For 9 films that contain cobalt, we calculated the density of states near the Fermi level and net spin moment per atom with PBEsol in FLEUR MaX-R8.1, and the results are collected below. The crystal structures were relaxed beforehand with PBE.

| crystal | crystal structure | film | DOS within 0.2 eV of the Fermi level (states/eV per atom) | net moment per atom (μB) |
|---|---|---|---|---|
| CoAu4(311) | – | 12 Å, Co at the surface | 1.05 | 0.41 |
| Co3Ir(0001) | P6_3/mmc | 8.2 Å | 1.35 | 1.42 |
| Al2CoCu(110) | P4/mmm | 12.2 Å | 0.49 | 0.09 |
| Co3Mo(0001) | P6_3/mmc | 8.2 Å | 1.16 | 0.40 |
| CoCu(11-20) | R-3m | 7.5 Å | 1.09 | 0.86 |
| Co2Cu(100) | C2/m | 9.0 Å | 0.99 | 1.11 |
| FeCo2(0001) | – | 12 Å, Co at the surface | 1.27 | 1.98 |
| Co2Rh(10-10) | CdI2 type | 11.3 Å | 1.31 | 1.39 |
| Co3Ir2(0001) | – | 10 Å, Ir at the surface | 1.10 | 1.12 |

In this set, Al2CoCu(110) has the smallest net spin moment per atom, at 0.09 μB, and FeCo2(0001) the largest net spin moment per atom, at 1.98 μB. The density of states near the Fermi level and the net spin moment per atom go roughly together in this table, in that a higher density of states near the Fermi level usually comes with a larger net spin moment per atom. Comparing Co3Mo(0001) and Co2Cu(100) shows an exception. The density of states near the Fermi level is higher for Co3Mo(0001) (1.16 states/eV per atom) than for Co2Cu(100) (0.99 states/eV per atom). The net spin moment per atom, however, is smaller for Co3Mo(0001) (0.40 μB) than for Co2Cu(100) (1.11 μB).